## Crystals that contain silicon: formation energy and elastic constant C13

We calculated formation energy and elastic constant C13 for 7 crystals that contain silicon. The method was MACE-MPA-0. The program was MACE 0.3.16. The results are listed below.

```
crystal	formation energy (eV/atom)	C13 (GPa)
CoPt2Si6 (P-3m1)	-0.4296	139
HfSi7C8 (R3m)	-0.1710	85
Si3Pb (P-4m2)	0.2903	47
TaSiP (P4/nmm)	-0.5724	95
V3FeSi4 (R3)	-0.4266	123
HfTiSiGeO8 (I-4m2)	-2.8320	139
ZrCrSiN3 (P3m1)	-0.6978	120
```

Where the formation energy is higher, the elastic constant C13 is usually lower. CoPt2Si6 and ZrCrSiN3 are one exception to this. The formation energy of CoPt2Si6 is higher (−0.4296 eV/atom against −0.6978 eV/atom). Its elastic constant C13 is higher (139 GPa against 120 GPa). The tendency also fails for V3FeSi4 and TaSiP. V3FeSi4 has the higher formation energy of the two, with −0.4266 eV/atom compared to −0.5724 eV/atom. Its elastic constant C13 of 123 GPa is nevertheless higher than the 95 GPa of TaSiP. The formation energy ranges from −2.8320 eV/atom for HfTiSiGeO8 to 0.2903 eV/atom for Si3Pb.